Crystals that contain bismuth and their band gaps

The table that follows gathers 7 crystals that contain bismuth together with their band gaps. The values are not measured but calculated, with vdW-DF as implemented in SIESTA 5.4.2. Before these calculations, I relaxed the structures with a different method, PBEsol. Note that only the mean atomic mass is not calculated here: it is determined by the formula.

| crystal | structure | mean atomic mass (u) | band gap (eV) |
|---|---|---|---|
| Al2Ga5BiO12 | R3 | 40.18 | 2.21 |
| ScBiO3 | Pnma | 60.39 | 2.98 |
| BiVO4 | P4/nbm | 53.99 | 1.42 |
| La3Al2BiO9 | P4/mmm | 54.91 | 0.00 |
| NaLiBi2O6 | R3 | 54.39 | 0.63 |
| LiBiO3 | P2_1/c | 52.78 | 0.58 |
| NbPb2BiO6 | Amm2 | 81.23 | 1.76 |

I can see no clear relation between mean atomic mass and band gap in this table. Similar mean atomic masses do not imply similar band gaps, as BiVO4 and La3Al2BiO9 show: 53.99 u and 54.91 u in mean atomic mass, but 1.42 eV and 0.00 eV in band gap.